For this table we calculated the density, formation energy, band gap and mean nearest-neighbour distance of 8 crystals of space group Cmm2, using r2SCAN+rVV10 as implemented in the unnamed plane-wave code.

| crystal | density (g/cm³) | formation energy (eV/atom) | band gap (eV) | mean nearest-neighbour distance (Å) |
|---|---|---|---|---|
| NbWMo2 | 12.1 | -0.053 | 0.00 | 2.718 |
| WMoTe4 | 8.3 | -0.185 | 1.05 | 2.719 |
| SiSnPb2O8 | 8.2 | -1.644 | 0.19 | 1.925 |
| Hf2SiSnO8 | 7.9 | -3.024 | 3.62 | 1.911 |
| AlGa3Bi2As2 | 6.2 | -0.167 | 0.00 | 2.549 |
| SiGe2SnO8 | 6.1 | -2.110 | 2.72 | 1.842 |
| W2S3O3 | 4.9 | -1.169 | 0.00 | 1.976 |
| Mo2S3O3 | 3.2 | -1.074 | 0.00 | 1.973 |

Averaged over the 3 crystals that contain silicon, the band gap is 2.18 eV. For the remaining crystals it is 0.21 eV. There is a general trend in the table for the formation energy to be lower where the band gap is larger. An example that goes the other way: the band gap of WMoTe4 (1.05 eV) is larger than that of W2S3O3 (0.00 eV), and still WMoTe4 has a higher formation energy, -0.185 eV/atom compared with -1.169 eV/atom.

The calculations do not tell us which of these crystals can be made, and a few of them have only been studied on paper.